Minimum direct gap and density of crystals that contain sulfur: calculated values

I ran PBEsol calculations in Quantum ESPRESSO for 7 crystals that contain sulfur, and the table gives their minimum direct gap and density.

| crystal | structure | minimum direct gap (eV) | density (g/cm³) |
|---|---|---|---|
| Al2CuAsS2 | I-4m2 | 0.842 | 3.63 |
| ZnS | NiAs type | 1.761 | 5.06 |
| AlInS2 | C2/c | 0.807 | 3.68 |
| Zn3Pb3Te5S | P3m1 | 1.258 | 6.11 |
| RuS2 | Pa-3 | 0.746 | 6.32 |
| TiSn3S8 | R-3m | 0.463 | 4.11 |
| Ba2S3 | I4_1md | 1.457 | 4.43 |

The highest density in the table belongs to RuS2 (6.32 g/cm³), the lowest to Al2CuAsS2 (3.63 g/cm³). I see no clear connection between the density and the minimum direct gap of these crystals.